# Results for crystals that contain niobium: net spin moments per atom

Below you will find net spin moments per atom of 19 crystals that contain niobium. The numbers come from SCAN calculations run in VASP. All structures used here come from an earlier relaxation with PBE. Unlike the other columns, mean atomic mass follows from the chemical formula alone.

```
crystal,structure,net moment per atom (μB),mean atomic mass (u)
Hf3NbFe8,P3m1,1.23,90
ZrNbMn,Imma,0.30,80
NbNi3,Cu3Au type,0.24,67
Ba2NbRuO6,Fm-3m,0.10,56
Ba2NbRuO6,P4/mmm,0.00,56
Nb3CrN4,R-3m,0.00,48
Nb2VCN2,P-3m1,0.32,46
NbRuO4,Cmmm,0.20,43
NbV2IrO8,C2/m,0.17,43
NbVC2,P-6m2,0.29,42
Ti2NbVS8,Pmmm,0.13,41
Ca2NbRuO6,I4/m,0.10,37
TiNbO4,P-4m2,0.17,34
TiNbO4,R-3m,0.17,34
TiNbV2O8,Pmmm,0.24,31
TiNbV2O8,C2/m,0.25,31
TiNbV2O8,Cmmm,0.25,31
Ti2NbVO8,C2/m,0.17,31
Ti3NbO8,C2/m,0.08,30
```

There is no obvious pattern connecting mean atomic mass with net spin moment per atom in the table.